Electron affinity, minimum direct gap and ionisation energy of films that contain carbon

The table lists 10 films that contain carbon. For each, it gives the electron affinity, minimum direct gap and ionisation energy. All values were calculated with HSE06 in VASP 6.6.1. These calculations used fixed structures. They had been relaxed earlier with PBEsol.

| crystal | crystal structure | film | electron affinity (eV) | minimum direct gap (eV) | ionisation energy (eV) |
|---|---|---|---|---|---|
| Sc3C2F(11-20) | P-3m1 | 9.9 Å | 2.317 | 1.3 | 3.6 |
| ZrSiC2(11-20) | R3m | 6.6 Å | 2.523 | 1.6 | 4.0 |
| SiGe5C6(10-10) | P31m | 9.5 Å | 4.011 | 1.2 | 4.9 |
| Al2CS(11-20) | R3m | 3.4 Å | 2.650 | 2.6 | 5.3 |
| ZnSiCS(11-20) | R3m | 9.9 Å | 3.583 | 2.1 | 5.5 |
| Ga2CS(11-20) | R3m | 10.5 Å | 3.627 | 1.9 | 5.5 |
| SnC(11-20) | wurtzite | 5.3 Å, H-capped | 1.635 | 4.1 | 5.6 |
| Si3SnC4(11-20) | P3m1 | 6.4 Å | 4.050 | 1.7 | 5.7 |
| SiC(110) | zinc blende | 7.7 Å, H-capped | 2.739 | 3.2 | 5.8 |
| K3Ca3C3S2O7F3(11-20) | – | 8 Å, S at the surface | 1.852 | 4.4 | 6.3 |

There is a trend here. Where the ionisation energy is higher, the minimum direct gap is mostly larger as well. Not every pair fits. Si3SnC4(11-20) has the higher ionisation energy, 5.7 eV compared with 5.3 eV for Al2CS(11-20). Its minimum direct gap, 1.7 eV, is smaller than the 2.6 eV of Al2CS(11-20). Ga2CS(11-20) and SnC(11-20) are close in ionisation energy, with 5.5 eV and 5.6 eV. They differ clearly in minimum direct gap. The values are 1.9 eV and 4.1 eV.